Using SevenNet with SevenNet-l3i5+D3(BJ), the Poisson's ratio and lattice parameter c were calculated for 9 crystals of space group I-42d. The table shows the results.

| crystal | Poisson's ratio | c (Å) |
|---|---|---|
| ZnPbP2 | 0.3234 | 11.6739 |
| AlInAs2 | 0.3139 | 11.7793 |
| InAlSb2 | 0.3617 | 12.6665 |
| GaAgTe2 | 0.4074 | 12.0653 |
| AlAgS2 | 0.4099 | 10.3249 |
| AgGaS2 | 0.4022 | 10.3726 |
| AgInTe2 | 0.3864 | 12.8308 |
| AlInP2 | 0.2818 | 11.3081 |
| LiGaSe2 | 0.3255 | 10.8446 |

Of all the crystals listed, AlAgS2 has the highest Poisson's ratio (0.4099) and AlInP2 the lowest (0.2818). Sorting by Poisson's ratio does not bring the lattice parameter c into any recognisable order for this set. For the 4 crystals that contain silver, the Poisson's ratio averages 0.4015. The other crystals average 0.3213.